Record of minimum optical phonon frequency, formation energy, transverse speed of sound and mean nearest-neighbour distance for crystals that contain magnesium

Runs in UPET 0.3.1 with PET-OMat-S gave the minimum optical phonon frequency, formation energy, transverse speed of sound and mean nearest-neighbour distance of the 12 crystals that contain magnesium listed in the table.

| crystal | structure | min. optical phonon at Γ (cm⁻¹) | formation energy (eV/atom) | transverse speed of sound (km/s) | mean nearest-neighbour distance (Å) |
|---|---|---|---|---|---|
| Mg3Cu3Sb4 | P-43m | 10.65 | 0.00 | 1.224 | 2.6917 |
| MgCdHg3Se5 | Imm2 | 22.71 | -0.48 | 1.544 | 2.6727 |
| Mg3CdTe4 | Cm | 34.45 | -0.78 | 1.728 | 2.8256 |
| Mg2Cd3TeSe4 | Cm | 39.22 | -0.81 | 1.813 | 2.6534 |
| Ca3Mg3N4 | P2/m | 43.57 | -0.72 | 4.002 | 2.1414 |
| Mg6SnAs | Amm2 | 46.57 | -0.11 | 1.904 | 2.9230 |
| Sr3Mg3N4 | P2/m | 53.63 | -0.59 | 3.150 | 2.2032 |
| Mg2Zn2TeSe3 | Fmm2 | 64.07 | -0.88 | 2.170 | 2.5495 |
| MgCdSn2P4 | I-4 | 70.82 | -0.22 | 2.698 | 2.5525 |
| Li2MgSiS4 | Pmn2_1 | 81.76 | -1.18 | 2.998 | 2.2459 |
| Mg2Co3Ni3C2 | P-4m2 | 110.29 | -0.12 | 3.514 | 2.0472 |
| MgGeN2 | R3m | 145.63 | -0.43 | 4.077 | 1.8935 |

Crystals with a higher transverse speed of sound mostly had a smaller mean nearest-neighbour distance. Against this tendency, the mean nearest-neighbour distance of Mg6SnAs (2.9230 Å) was larger than that of MgCdHg3Se5 (2.6727 Å), even though Mg6SnAs had the higher transverse speed of sound (1.904 km/s against 1.544 km/s).